In this example, VASP and r2SCAN were used to calculate the volume per atom and density for 14 crystals that contain boron, and the results are collected in the table below.

\begin{tabular}{lrrr}
\hline
crystal & structure & volume per atom (Å³) & density (g/cm³) \\
\hline
InBAsP & Pmm2 & 19.031 & 5.05 \\
InB5Sb4P2 & P3m1 & 18.214 & 5.45 \\
InB3As4 & P-43m & 17.152 & 5.41 \\
Hf5NbB4 & P4/m & 14.184 & 12.04 \\
Pt2B & P4/mmm & 12.978 & 17.10 \\
ThReB4 & Cmmm & 11.170 & 11.43 \\
Th2FeReB8 & Amm2 & 10.988 & 9.98 \\
GaCdB4 & Pmmm & 10.400 & 6.00 \\
ReMoB2 & I-4m2 & 10.186 & 12.38 \\
LuB4 & P4/mbm & 9.777 & 7.41 \\
V3B3N8 & P-6 & 9.685 & 3.64 \\
Co2B & Fddd & 8.598 & 8.28 \\
AlGa2B3N6 & Cm & 8.486 & 4.61 \\
Ni4B3 & C2/c & 8.339 & 7.60 \\
\hline
\end{tabular}

Looking down the column, Pt2B has the highest density in the table (17.10 g/cm³), while V3B3N8 has the lowest (3.64 g/cm³). Next, look at volume per atom against density. Here the values do not follow any clear pattern. Since density is the mean atomic mass divided by the volume per atom, we only need these two numbers. With u and Å³ as units, a factor of 1.6605 turns the ratio into g/cm³. If we average separately, the 3 crystals that contain indium reach a mean density of 5.30 g/cm³, and the rest reach 9.13 g/cm³.